## Ionisation energy and band gap across films that contain sulfur

We run MS0 calculations in VASP 6.6.1 on 6 films that contain sulfur and collect their ionisation energy and band gap in the table below. Before these calculations, we relax the crystal structures with a different method, HSE06.

| crystal | crystal structure | film | ionisation energy (eV) | band gap (eV) |
|---|---|---|---|---|
| Mg2CdSeS2(010) | Cmc2_1 | 7.1 Å | 6.4 | 3.136 |
| Ag3AsS4(100) | Pmn2_1 | 7.7 Å | 6.0 | 1.936 |
| BeAg2SnS4(100) | I-4 | 14.1 Å | 5.5 | 1.752 |
| InAg2BS4(100) | I-4 | 13.9 Å | 5.3 | 1.662 |
| YS2(010) | C2/m | 8.5 Å | 5.2 | 2.487 |
| Ga4CdSb4S(11-20) | R3m | 8.6 Å | 4.9 | 0.989 |

- If we compare any two crystals, the one with the larger band gap most often has the higher ionisation energy as well.
- Compare YS2(010) with BeAg2SnS4(100). With 2.487 eV against 1.752 eV, YS2(010) has the larger band gap, yet its ionisation energy of 5.2 eV comes out lower than the 5.5 eV we find for BeAg2SnS4(100).
- Of all these crystals, Ga4CdSb4S(11-20) shows the smallest band gap at 0.989 eV, while Mg2CdSeS2(010) reaches 3.136 eV, the largest band gap here.